Here we have calculated the effective electron mass, band gap and formation energy for 14 crystals that contain indium, using PBEsol as the method and GPAW 26.7.0 as the program, and collected the results in a table. The mean atomic mass is listed only for comparison, since it can be found from the formula without any calculation. With PBEsol, the calculated band gaps are usually somewhat below the measured ones.

| crystal | electron mass (mₑ) | mean atomic mass (u) | band gap (eV) | formation energy (eV/atom) |
|---|---|---|---|---|
| Al2GaIn4As7 (C2) | 0.026 | 79 | 0.3 | -0.2763 |
| In6AsP5 (Cm) | 0.034 | 77 | 0.4 | -0.2178 |
| Al2GaInSb4 (P-42m) | 0.117 | 91 | 0.3 | -0.1096 |
| GaInO3 (P6_3/mmc) | 0.182 | 47 | 1.4 | -1.7796 |
| LiInTe2 (I-42d) | 0.194 | 94 | 1.5 | -0.5757 |
| AlIn3O6 (R32) | 0.205 | 47 | 1.7 | -1.9510 |
| Cs2In2Br3Cl3 (Fmm2) | 0.253 | 84 | 0.8 | -1.4371 |
| AlInO3 (Cm) | 0.259 | 38 | 2.0 | -2.1936 |
| In6MoO12 (R-3) | 0.262 | 51 | 2.1 | -1.6958 |
| Na5InS4 (P2_1/m) | 0.266 | 36 | 2.0 | -1.0371 |
| In4Si3O12 (I-43d) | 0.277 | 39 | 1.4 | -2.0058 |
| YSc3InN5 (Cmcm) | 0.290 | 41 | 0.4 | -1.5175 |
| Sc4AlInN6 (C2/m) | 0.402 | 34 | 0.9 | -1.5054 |
| Sc3InO6 (R3) | 0.579 | 35 | 3.9 | -3.1024 |

In most cases, the crystal with the higher mean atomic mass of a pair is also the one whose effective electron mass is smaller, so one property tends to fall as the other rises. The comparison of LiInTe2 with Al2GaIn4As7 goes against the trend. Although LiInTe2 has the higher mean atomic mass of the two, 94 u rather than 79 u, its effective electron mass is larger: 0.194 mₑ against 0.026 mₑ. Reading down the column, we find that the effective electron mass is largest for Sc3InO6, at 0.579 mₑ, and smallest for Al2GaIn4As7, at 0.026 mₑ. Averaged over the 3 crystals that contain scandium, the effective electron mass is 0.424 mₑ. For all the other crystals, the average is 0.189 mₑ.